For 10 crystals that contain cadmium, the band gaps were calculated with HSE06@PBE, using GPAW 26.7.0. The results are given in the table below. All calculations use crystal structures that had previously been relaxed with PBE. Unlike the other columns, the mean atomic mass is not calculated but taken from the formula.

```
crystal             band gap (eV)  mean atomic mass (u)
RbCdGeAs2 (P-1)             1.206                 84.07
In2CdTe2Se2 (Aem2)          1.243                107.88
BeCd2HgTe4 (Pm)             1.272                118.10
ZnCdSe2 (R3m)               1.425                 83.93
ZnCdTe2 (Pmn2_1)            1.458                108.25
CdBi2S4 (I-42d)             1.505                 94.09
Zn2CdO3 (I-4m2)             1.646                 48.53
CdPbSe2 (R3m)               1.664                119.39
MgZnCd2Te4 (Ama2)           1.708                103.11
RbKCd2Cl6 (P4/mmm)          3.002                 56.21
```

Of all crystals listed, RbKCd2Cl6 has the largest band gap (3.002 eV), while RbCdGeAs2 has the smallest (1.206 eV). Within this table, the band gap and the mean atomic mass appear to be unrelated. For Zn2CdO3 and CdPbSe2, the band gap is nearly equal (1.646 eV and 1.664 eV), while the mean atomic mass differs markedly (48.53 u and 119.39 u).